The table lists the elastic constant C33, mean nearest-neighbour distance and elastic constant C44 of 8 crystals that contain aluminium, calculated with MACE-MPA-0+D3(BJ) in MACE.

```
crystal,C33 (GPa),mean nearest-neighbour distance (Å),C44 (GPa)
AlInP2 (P-4m2),125.9,2.423,52.82
Al5SbAs2P2 (R3m),151.1,2.409,31.25
Al3Ga2As3P2 (R3m),157.7,2.404,34.11
LuScAl2O6 (R3),170.0,1.925,102.67
AlAgPt3O8 (R3m),214.7,2.023,4.64
YAlCO (P6_3mc),230.6,1.998,98.13
YAl3O6 (R3),305.1,1.909,94.31
LaAl2GaO6 (R3),327.9,1.965,67.40
```

In the table, AlInP2 has the largest mean nearest-neighbour distance, at 2.423 Å, and YAl3O6 has the smallest mean nearest-neighbour distance, at 1.909 Å. A larger mean nearest-neighbour distance generally goes with a lower elastic constant C33. An exception: YAlCO, with a larger mean nearest-neighbour distance than LuScAl2O6 (1.998 Å against 1.925 Å), has an elastic constant C33 of 230.6 GPa, which is higher than the 170.0 GPa of LuScAl2O6. The mean nearest-neighbour distance is almost equal for LuScAl2O6 and YAl3O6, at 1.925 Å and 1.909 Å. Their elastic constant C33 differs clearly: 170.0 GPa against 305.1 GPa.